Each row gives elastic constant C33, mean nearest-neighbour distance, shear modulus and effective hole mass for one of 10 crystals of four elements. The numbers were calculated with PBE, using VASP 6.6.1.

| crystal | structure | C33 (GPa) | mean nearest-neighbour distance (Å) | shear modulus (GPa) | hole mass (mₑ) |
|---|---|---|---|---|---|
| B4SbAs2P | P-42m | 250.3 | 2.0638 | 116 | 0.245 |
| TaSi2BiO8 | I-4m2 | 439.1 | 1.7488 | 77 | 0.595 |
| CsTlBrCl | P4mm | 17.2 | 3.2175 | 5 | 0.606 |
| Mg2ZnTe2S | P3m1 | 79.9 | 2.6033 | 13 | 0.366 |
| B4Sb2AsP | P-42m | 235.2 | 2.0957 | 104 | 0.265 |
| Zn5CdSeS5 | P3m1 | 122.2 | 2.3813 | 28 | 0.418 |
| Al4SbAs2P | P-42m | 100.3 | 2.4732 | 38 | 0.220 |
| MgZnCd2S4 | I-4 | 73.9 | 2.4299 | 21 | 0.421 |
| CsLiTeO4 | I-4 | 33.2 | 2.0472 | 11 | 2.831 |
| LuYV2O8 | I-4m2 | 297.4 | 1.8157 | 51 | 4.243 |

Crystals with a higher elastic constant C33 mostly have a higher shear modulus as well. Compare TaSi2BiO8 (elastic constant C33 439.1 GPa, shear modulus 77 GPa) with B4SbAs2P (elastic constant C33 250.3 GPa, shear modulus 116 GPa). Here the crystal with the higher elastic constant C33 has the lower shear modulus. The tendency also fails for LuYV2O8 and B4Sb2AsP. LuYV2O8 has a higher elastic constant C33 than B4Sb2AsP (297.4 GPa vs. 235.2 GPa). Its shear modulus, however, is lower than that of B4Sb2AsP (51 GPa vs. 104 GPa).